The table below lists the mean nearest-neighbour distance, surface energy and density of states near the Fermi level of 14 films with (100) faces, calculated with r2SCAN+rVV10 in the unnamed plane-wave code.

| crystal | crystal structure | film | mean nearest-neighbour distance (Å) | surface energy (J/m²) | DOS within 0.2 eV of the Fermi level (states/eV per atom) |
|---|---|---|---|---|---|
| Si2Pb3C(100) | I-4m2 | 6.2 Å | 2.4050 | 0.5 | 0.270 |
| La2Ni2Sn(100) | P4/mbm | 11.2 Å | 2.6658 | 1.3 | 0.596 |
| Ba2CuO3(100) | Immm | 9.4 Å | 2.1319 | 1.5 | 0.241 |
| ThCoSi3(100) | I4mm | 6.2 Å | 2.3923 | 1.6 | 0.543 |
| NiPdSi2(100) | Pmn2_1 | 5.1 Å | 2.2762 | 1.8 | 0.351 |
| NiSi(100) | Pmmn | 4.4 Å | 2.2899 | 1.9 | 0.318 |
| Ti2BC(100) | P2_1/m | 8.7 Å | 2.0099 | 2.0 | 0.332 |
| YRh2Ge2(100) | I4/mmm | 6.1 Å | 2.5326 | 2.0 | 0.544 |
| GaNi7P2(100) | I4/mmm | 3.6 Å | 2.2194 | 2.1 | 0.852 |
| ZrNi2Si2(100) | I4/mmm | 9.3 Å | 2.3393 | 2.7 | 0.666 |
| IrO2(100) | rutile | 6.8 Å | 1.9412 | 2.7 | 0.712 |
| Hf2TaSi2(100) | P4/mbm | 16.9 Å | 2.5689 | 3.1 | 0.550 |
| V8N(100) | P4_2/mnm | 8.6 Å | 2.1959 | 3.2 | 1.004 |
| TaWMo(100) | I4mm | 9.5 Å | 2.6583 | 4.2 | 0.868 |

The highest surface energy in the table belonged to TaWMo(100), at 4.2 J/m², and the lowest to Si2Pb3C(100), at 0.5 J/m². A higher surface energy mostly went together with a higher density of states near the Fermi level. Ti2BC(100) and La2Ni2Sn(100) went against this trend. Ti2BC(100) had the higher surface energy of the two (2.0 J/m² against 1.3 J/m²), yet its density of states near the Fermi level was lower: 0.332 states/eV per atom against 0.596 states/eV per atom.